Crystals that contain sulfur: formation energy and density

The table below lists the formation energy and density of 8 crystals that contain sulfur, all calculated with PBEsol in VASP 6.6.1.

| crystal | structure | formation energy (eV/atom) | density (g/cm³) |
|---|---|---|---|
| Na4SeSO8 | F222 | -1.662 | 2.9 |
| Au2S3 | Fdd2 | 0.017 | 8.1 |
| Pb4Te3S | Pm | -0.390 | 8.2 |
| MgCu2S2 | I4/mmm | -0.443 | 4.7 |
| Zn2Hg3Se2S3 | Cm | -0.395 | 6.8 |
| La2TiGaS6 | Fm-3m | -1.365 | 4.8 |
| Zn3SO2 | Cmc2_1 | -1.227 | 5.2 |
| FeNi3S8 | R-3 | -0.446 | 4.9 |

Where the density is higher, the formation energy tends to be higher too. With a density of 5.2 g/cm³, Zn3SO2 outranks MgCu2S2 at 4.7 g/cm³. Its formation energy, however, comes out lower: -1.227 eV/atom for Zn3SO2 against -0.443 eV/atom for MgCu2S2. Au2S3 has the highest formation energy in the table, 0.017 eV/atom, while Na4SeSO8 has the lowest, -1.662 eV/atom.